**Values of band gap, net spin moment per atom and work function in films that contain oxygen**

The table below lists the band gap, net spin moment per atom and work function of 14 films that contain oxygen, all calculated with r2SCAN in the unnamed plane-wave code.

```
crystal            crystal structure                     film  band gap (eV)  net moment per atom (μB)  work function (eV)
HfVO4(010)                      Cmmm                    9.9 Å            0.0                      0.17                5.14
Cr2CuAg3O4(10-10)                  –  10 Å, Cu at the surface            0.0                      0.56                4.61
Ba3IrSO5(010)                      –   12 Å, S at the surface            0.0                      0.20                3.87
CaRuO3(100)                     Pnma                   11.1 Å            0.0                      0.40                4.51
Mg4NiO5(100)                    C2/m                   12.8 Å            0.0                      0.20                4.21
VO2(101)                    P4_2/mnm                    9.5 Å            0.0                      0.33                5.15
Ba3IrSeO5(010)                     –  12 Å, Se at the surface            0.0                      0.20                4.00
InMoO4(010)                     Cmmm                   10.2 Å            0.0                      0.17                4.81
CrAg2O2(10-10)                     –  10 Å, Ag at the surface            0.0                      0.55                4.57
Mn2ZnO6(10-10)                 P-31m                   12.4 Å            0.0                      0.44                7.46
Zr13Ti2O10(10-11)                  –  12 Å, Ti at the surface            0.0                      0.08                2.95
Sr2Fe2Se2OF2(100)             I4/mmm                    6.0 Å            0.0                      0.89                4.01
V4SeO7(110)                        –  13 Å, Se at the surface            0.0                      0.38                5.56
MgCuO3(0001)                     R-3                   13.7 Å            0.0                      0.20                7.68
```

The net spin moment per atom ranges from 0.08 μB for Zr13Ti2O10(10-11) up to 0.89 μB for Sr2Fe2Se2OF2(100). Knowing the work function of a crystal here tells you little about its net spin moment per atom. A similar work function does not guarantee a similar net spin moment per atom. Ba3IrSeO5(010) and Sr2Fe2Se2OF2(100) sit at 4.00 eV and 4.01 eV, yet their net spin moment per atom values are 0.20 μB and 0.89 μB.